The table below lists the calculated elastic constant C12, elastic constant C11 and maximum zone-centre phonon frequency without LO shift of 14 crystals of space group R3m. All values were obtained with PET-OMAD-S in UPET 0.3.1.

| crystal | C12 (GPa) | C11 (GPa) | max. phonon at Γ, no LO shift (cm⁻¹) |
|---|---|---|---|
| TiMoN2 | 217.89 | 245.2 | 821.81 |
| In2B3N5 | 196.58 | 212.6 | 1219.59 |
| TaNb2WC4 | 194.60 | 480.6 | 696.07 |
| TaNb2V2N5 | 172.46 | 447.7 | 614.11 |
| CdRuSbP | 168.88 | 64.7 | 438.59 |
| CdRuAsP | 128.15 | 112.6 | 438.19 |
| Ti2NbN2 | 114.44 | 381.9 | 592.88 |
| HgSiN2 | 107.58 | 225.1 | 1046.29 |
| ZrSi4C5 | 99.19 | 376.8 | 879.94 |
| CuGe4Te2Se3 | 73.89 | 63.9 | 178.65 |
| TiCdSb2 | 73.37 | 73.9 | 232.85 |
| CdRuBiP | 61.16 | 94.6 | 415.21 |
| LiAlPBr | 45.88 | 34.0 | 529.53 |
| LaTlAsCl | 24.24 | 53.1 | 172.49 |

There is a general tendency for the maximum zone-centre phonon frequency without LO shift to be higher in crystals whose elastic constant C11 is higher. Not every pair follows the rule. For TaNb2V2N5 the elastic constant C11 is 447.7 GPa and for In2B3N5 it is 212.6 GPa, yet the maximum zone-centre phonon frequency without LO shift of TaNb2V2N5 (614.11 cm⁻¹) is lower than that of In2B3N5 (1219.59 cm⁻¹). The series CdRuAsP 438.19 cm⁻¹, CdRuSbP 438.59 cm⁻¹, CdRuBiP 415.21 cm⁻¹ replaces one element by the next one down the same group, and the maximum zone-centre phonon frequency without LO shift does not change in a single direction.